**Computed Fermi velocity and lattice parameter c of crystals of space group P2/m**

For 6 crystals of space group P2/m, we calculated Fermi velocity and lattice parameter c with PBE as implemented in GPAW 26.7.0, and the results are collected below.

| crystal | mean Fermi velocity (×10⁵ m/s) | c (Å) |
|---|---|---|
| PtIr3 | 4.673 | 4.6701 |
| Ti2MnMo | 3.285 | 5.1339 |
| NiPtMo2 | 4.353 | 4.7526 |
| TiTaMo2 | 3.847 | 5.3366 |
| RuW3 | 4.380 | 5.2108 |
| Fe2CoCu | 3.003 | 4.4298 |

At one end of the Fermi velocity range we find PtIr3 with 4.673 ×10⁵ m/s, and at the other end Fe2CoCu with 3.003 ×10⁵ m/s. In this table, the Fermi velocity and the lattice parameter c show no clear relation to each other.